## Band gaps for a set of crystals with the half-Heusler structure: calculated values

The table below lists the band gaps of 7 crystals with the half-Heusler structure, calculated with GLLB-SC in GPAW. The crystal structures used in these calculations had previously been relaxed with PBE. Mean atomic masses are included for reference. They follow from the formula and are not outputs of the calculations.

```
crystal	mean atomic mass (u)	band gap (eV)
ZrPtGe	119.6	1.489
HfPtSi	133.9	1.589
NaLiSe	36.3	5.072
HfPtGe	148.7	1.373
TiPtGe	105.2	1.424
ZrPtSi	104.8	1.699
TaFeSb	119.5	1.665
```

- There is a general tendency for the mean atomic mass to be lower in crystals with a larger band gap.
- Not every pair follows the trend, however. HfPtSi has a larger band gap than TiPtGe, with 1.589 eV compared with 1.424 eV, but its mean atomic mass of 133.9 u is higher than the 105.2 u of TiPtGe.
- The band gap does not follow a monotonic course in the series TiPtGe 1.424 eV, ZrPtGe 1.489 eV, HfPtGe 1.373 eV, even though only one element varies, down a group of the periodic table.